We calculated the density of states near the Fermi level and maximum atomic spin moment of 10 elemental crystals with LDA in FLEUR MaX-R8.1, and the results are listed below. All calculations start from crystal structures relaxed with PBE.

```
crystal        DOS within 0.2 eV of the Fermi level (states/eV per atom)  max. spin moment of an atom (μB)
Rh (Fd-3m)                                                          2.37                             0.000
Ni (Fd-3m)                                                          2.21                             0.542
Ni (hcp)                                                            2.10                             0.625
Ni (bcc)                                                            1.90                             0.553
Fe (fcc)                                                            1.78                             0.000
Co (I4/mmm)                                                         1.51                             1.736
Co (Fd-3m)                                                          1.37                             1.789
Co (fcc)                                                            1.24                             1.631
Fe (bcc)                                                            1.03                             2.137
Co (P6_3/mmc)                                                       0.98                             1.640
```

On average, the maximum atomic spin moment is 1.699 μB for the 4 crystals that contain cobalt and 0.643 μB for the rest. A higher density of states near the Fermi level mostly goes with a smaller maximum atomic spin moment in this table, although the trend is not strict. Ni (hcp) goes against this: its density of states near the Fermi level is higher than that of Fe (fcc) (2.10 states/eV per atom against 1.78 states/eV per atom), yet its maximum atomic spin moment is larger (0.625 μB against 0.000 μB).